The table below lists lattice parameter a, density and band gap for 6 crystals with the zinc-blende structure, calculated with PBEsol in VASP 6.6.1. PBEsol usually gives band gaps that are smaller than those measured.

| crystal | a (Å) | density (g/cm³) | band gap (eV) |
|---|---|---|---|
| ScAs | 6.05 | 3.6 | 1.478 |
| CuCl | 5.30 | 4.4 | 0.550 |
| BaO | 5.86 | 5.1 | 2.267 |
| MnAs | 5.51 | 5.2 | 0.000 |
| BiSb | 7.03 | 6.3 | 0.000 |
| WN | 4.63 | 13.3 | 0.000 |

- Band gap generally runs against density: crystals whose density is higher mostly have a smaller band gap.
- Compare BaO and ScAs: BaO has the higher density (5.1 g/cm³, 3.6 g/cm³), yet its band gap of 2.267 eV is larger than that of ScAs, 1.478 eV.
- BaO and MnAs have nearly the same density, 5.1 g/cm³ and 5.2 g/cm³, but clearly different band gap: 2.267 eV against 0.000 eV.